Here are 10 crystals that contain germanium with their bulk modulus, elastic constant C33 and Poisson's ratio. Every value was computed with PBEsol, and the runs were done in the unnamed code.

| crystal | structure | bulk modulus (GPa) | C33 (GPa) | Poisson's ratio |
|---|---|---|---|---|
| Zn4SiGeO8 | I-4 | 130.3 | 167 | 0.3577 |
| Ge3C | P3m1 | 94.5 | 229 | 0.2810 |
| ThRu2Ge2 | I4/mmm | 168.6 | 261 | 0.3056 |
| GaRh3Ge2 | P6/mmm | 173.5 | 322 | 0.2950 |
| TiVGe | I4/mmm | 163.3 | 325 | 0.3273 |
| ZrTi2WGe4 | I-4m2 | 135.6 | 328 | 0.3726 |
| ZrTaV2Ge2 | P4mm | 183.6 | 352 | 0.3388 |
| Si4GeC5 | I-4 | 214.4 | 378 | 0.1734 |
| Ru4SiGe3 | R3 | 203.4 | 378 | 0.3027 |
| Ru4Si3Ge | R3 | 220.7 | 399 | 0.2944 |

The bulk modulus and the elastic constant C33 follow each other fairly well. A higher bulk modulus usually means a higher elastic constant C33. Compare ThRu2Ge2 with ZrTi2WGe4: the bulk modulus is higher for ThRu2Ge2 (168.6 GPa against 135.6 GPa), while the elastic constant C33 is lower (261 GPa against 328 GPa). Splitting the table helps here: crystals that contain ruthenium (3 of them) average 197.6 GPa in bulk modulus, the remaining ones 156.5 GPa.